Density of states near the Fermi level and formation energy, calculated with PBE in Quantum ESPRESSO 7.5, for 7 crystals of space group P-6m2. Values are below. Mean atomic mass here is a formula value, not an output of the runs.

| crystal | mean atomic mass (u) | DOS within 0.2 eV of the Fermi level (states/eV per atom) | formation energy (eV/atom) |
|---|---|---|---|
| InAgAu3Bi | 170 | 0.36 | 0.04 |
| Ni3GeS4O | 44 | 0.70 | −0.23 |
| Al6CuIr | 52 | 0.34 | −0.29 |
| Al6NiRu | 40 | 0.36 | −0.42 |
| Rb4CuBiBr3 | 95 | 0.31 | −1.04 |
| Rb4CuSbBr3 | 85 | 0.29 | −1.10 |
| Rb4CuAsBr3 | 80 | 0.25 | −1.16 |

Where the density of states near the Fermi level is higher, the formation energy is mostly higher as well. Compare Ni3GeS4O and InAgAu3Bi. Ni3GeS4O has the higher density of states near the Fermi level, 0.70 states/eV per atom against 0.36 states/eV per atom. But its formation energy is lower, −0.23 eV/atom against 0.04 eV/atom.